**Table of minimum direct gap and ionisation energy for films with (11-20) faces**

We ran r2SCAN calculations in VASP 6.6.1 for 15 films with (11-20) faces and report their minimum direct gap and ionisation energy in the following table.

```json
[
  {"crystal": "RbSbF6(11-20)", "crystal structure": "R-3", "film": "15.5 Å", "minimum direct gap (eV)": 6.10, "ionisation energy (eV)": 10.2},
  {"crystal": "KBrO3(11-20)", "crystal structure": "R3m", "film": "11.8 Å", "minimum direct gap (eV)": 4.55, "ionisation energy (eV)": 6.8},
  {"crystal": "KSrCO3F(11-20)", "crystal structure": "P-6m2", "film": "13.1 Å", "minimum direct gap (eV)": 4.28, "ionisation energy (eV)": 5.7},
  {"crystal": "MgO(11-20)", "crystal structure": "wurtzite", "film": "5.0 Å", "minimum direct gap (eV)": 3.38, "ionisation energy (eV)": 5.6},
  {"crystal": "AlInO3(11-20)", "crystal structure": "R3c", "film": "7.7 Å", "minimum direct gap (eV)": 2.33, "ionisation energy (eV)": 6.8},
  {"crystal": "SiGe(11-20)", "crystal structure": "wurtzite", "film": "11.9 Å, H-capped", "minimum direct gap (eV)": 1.85, "ionisation energy (eV)": 4.6},
  {"crystal": "InP(11-20)", "crystal structure": "wurtzite", "film": "6.2 Å", "minimum direct gap (eV)": 1.83, "ionisation energy (eV)": 5.7},
  {"crystal": "AlGaAsP(11-20)", "crystal structure": "P3m1", "film": "9.8 Å", "minimum direct gap (eV)": 1.81, "ionisation energy (eV)": 5.5},
  {"crystal": "ScInN2(11-20)", "crystal structure": "P3m1", "film": "7.1 Å", "minimum direct gap (eV)": 1.78, "ionisation energy (eV)": 4.7},
  {"crystal": "SnPbSe2(11-20)", "crystal structure": "R-3m", "film": "4.3 Å", "minimum direct gap (eV)": 1.61, "ionisation energy (eV)": 4.8},
  {"crystal": "BaSrO2(11-20)", "crystal structure": "P-6m2", "film": "7.3 Å", "minimum direct gap (eV)": 1.35, "ionisation energy (eV)": 2.0},
  {"crystal": "B2PN(11-20)", "crystal structure": "R3m", "film": "8.7 Å", "minimum direct gap (eV)": 1.34, "ionisation energy (eV)": 5.0},
  {"crystal": "AlGa2SbAs2(11-20)", "crystal structure": "P3m1", "film": "10.3 Å", "minimum direct gap (eV)": 1.24, "ionisation energy (eV)": 5.1},
  {"crystal": "InN(11-20)", "crystal structure": "wurtzite", "film": "5.4 Å", "minimum direct gap (eV)": 0.56, "ionisation energy (eV)": 5.3},
  {"crystal": "LiNbO2(11-20)", "crystal structure": "P6_3/mmc", "film": "5.7 Å", "minimum direct gap (eV)": 0.21, "ionisation energy (eV)": 2.8}
]
```

RbSbF6(11-20) has the highest ionisation energy in the table, 10.2 eV, and BaSrO2(11-20) the lowest, 2.0 eV. As a rule, the ionisation energy tends to be higher where the minimum direct gap is larger. Compare SiGe(11-20) and InN(11-20): SiGe(11-20) has a larger minimum direct gap, 1.85 eV against 0.56 eV, and still its ionisation energy of 4.6 eV is lower than the 5.3 eV of InN(11-20).